Calculated volume per atom, shear modulus and longitudinal speed of sound for crystals of three elements

Listed here are 14 crystals of three elements with their volume per atom, shear modulus and longitudinal speed of sound. These are calculated values, obtained with PET-OMAD-S in UPET 0.3.1, not measurements.

\begin{tabular}{lrrr}
\hline
crystal & volume per atom (Å³) & shear modulus (GPa) & longitudinal speed of sound (km/s) \\
\hline
YScB4 (Pmmm) & 10.867 & 157.48 & 9.12 \\
ZrSiO4 (I4\_1/amd) & 10.904 & 99.40 & 8.60 \\
KScO2 (R-3m) & 13.428 & 63.92 & 7.22 \\
HfTiC2 (I4\_1/amd) & 11.147 & 157.89 & 7.05 \\
CoRuSi2 (P4/mmm) & 11.378 & 98.08 & 6.86 \\
YAl2Si2 (P-3m1) & 19.589 & 37.53 & 6.22 \\
Al4As3P (I-42m) & 22.241 & 37.35 & 5.96 \\
Sr6ZrO8 (Fm-3m) & 17.041 & 54.99 & 5.83 \\
Hf3Si3N8 (P31c) & 13.274 & 38.20 & 5.70 \\
NaAlGe (half-Heusler) & 20.938 & 28.86 & 5.35 \\
MgBeSe2 (P3m1) & 21.270 & 26.41 & 4.96 \\
ScAlPd2 (Heusler) & 15.661 & 34.76 & 4.87 \\
Ga6As5P (P3m1) & 22.258 & 38.07 & 4.77 \\
RbScSe2 (R-3m) & 26.640 & 24.98 & 4.10 \\
\hline
\end{tabular}

Broadly, the longitudinal speed of sound follows the shear modulus: a higher shear modulus mostly goes with a higher longitudinal speed of sound. Compare Ga6As5P with NaAlGe: the shear modulus of Ga6As5P is higher (38.07 GPa against 28.86 GPa), while its longitudinal speed of sound is lower (4.77 km/s against 5.35 km/s). This runs against the tendency. Another case that does not follow the tendency involves HfTiC2 and ZrSiO4. With 157.89 GPa, the shear modulus of HfTiC2 is higher than the 99.40 GPa of ZrSiO4, while the longitudinal speed of sound of HfTiC2 is lower, 7.05 km/s against 8.60 km/s. The shear modulus hardly differs between YScB4 and HfTiC2, at 157.48 GPa and 157.89 GPa. Their longitudinal speeds of sound, 9.12 km/s and 7.05 km/s, differ clearly. Averaged over the 3 crystals that contain oxygen, the longitudinal speed of sound is 7.22 km/s, compared with 5.91 km/s for the rest. Among these crystals the longitudinal speed of sound is highest for YScB4 and lowest for RbScSe2, with values of 9.12 km/s and 4.10 km/s.